Quantum ESPRESSO 7.5 was used with PBEsol for all entries. The table holds electron affinity, surface energy and ionisation energy. It covers 10 films that contain gallium.

| crystal | crystal structure | film | electron affinity (eV) | surface energy (J/m²) | ionisation energy (eV) |
|---|---|---|---|---|---|
| Al2Ga2SiO8(001) | C2/m | 7.4 Å | 4.99 | 1.55 | 6.7 |
| GaN(110) | zinc blende | 9.5 Å | 4.22 | 1.95 | 5.8 |
| GaB2N3(100) | Imm2 | 4.1 Å | 4.72 | 2.12 | 5.7 |
| LiGaO2(11-20) | R-3m | 4.4 Å | 3.48 | 1.72 | 5.5 |
| Ga3In2P5(11-20) | R3m | 7.9 Å | 4.11 | 0.71 | 5.3 |
| Ga2AsP(11-20) | R3m | 5.9 Å | 4.97 | 0.81 | 5.2 |
| GaInN2(010) | Pmc2_1 | 17.5 Å | 4.67 | 1.56 | 5.2 |
| AlGa3SbAs3(010) | Cm | 6.1 Å | 4.89 | 0.69 | 5.0 |
| Ga2SbP(11-20) | P3m1 | 8.1 Å | 3.95 | 0.45 | 5.0 |
| Ga3SbAs2(100) | C2 | 6.2 Å | 4.76 | 0.64 | 5.0 |

There is a trend here. Where the surface energy is higher, the ionisation energy is mostly higher as well. An exception is GaB2N3(100) compared with Al2Ga2SiO8(001). Its surface energy is higher: 2.12 J/m² versus 1.55 J/m². Its ionisation energy is lower: 5.7 eV versus 6.7 eV.